**Calculated elastic constant C44 and Debye temperature of crystals that contain sulfur**

The table below lists the elastic constant C44 and Debye temperature of 12 crystals that contain sulfur, all of which I calculated with MACE-MPA-0+D3(BJ) in MACE.

| crystal | structure | C44 (GPa) | elastic Debye temperature (K) |
|---|---|---|---|
| ZrSiS | P4/nmm | 110.50 | 608.2 |
| CdPbSeS | R3m | 30.44 | 206.9 |
| AlGaS3 | R32 | 28.42 | 407.4 |
| CuSiAsS | R3m | 27.63 | 337.7 |
| B2S3 | P3_121 | 25.95 | 375.7 |
| Y4As2S3 | P-6m2 | 24.53 | 277.3 |
| ZnCS3 | R-3c | 20.35 | 338.1 |
| CuSiSbS | R3m | 19.29 | 275.4 |
| ZnHgS2 | R3m | 17.44 | 217.3 |
| Mg3Zn2CdS6 | P3m1 | 14.80 | 293.5 |
| CdS | wurtzite | 10.12 | 177.7 |
| Na3SbS4 | I-43m | 5.88 | 206.4 |

- Crystals with a higher Debye temperature mostly have a higher elastic constant C44 as well, though this is a tendency and not a strict rule.
- An example that breaks the pattern is ZnCS3 compared with CdPbSeS. Its Debye temperature (338.1 K) is higher than that of CdPbSeS (206.9 K), and still its elastic constant C44 (20.35 GPa) is lower than the 30.44 GPa of CdPbSeS.
- Of all the crystals in the table, ZrSiS has the highest Debye temperature (608.2 K) and CdS the lowest (177.7 K).
- For the 3 crystals that contain silicon, I got a mean Debye temperature of 407.1 K, compared with 277.8 K for all other crystals in the table.

Calculations of this kind say nothing about whether all of these crystals can be made, and a few of them have only been described on paper.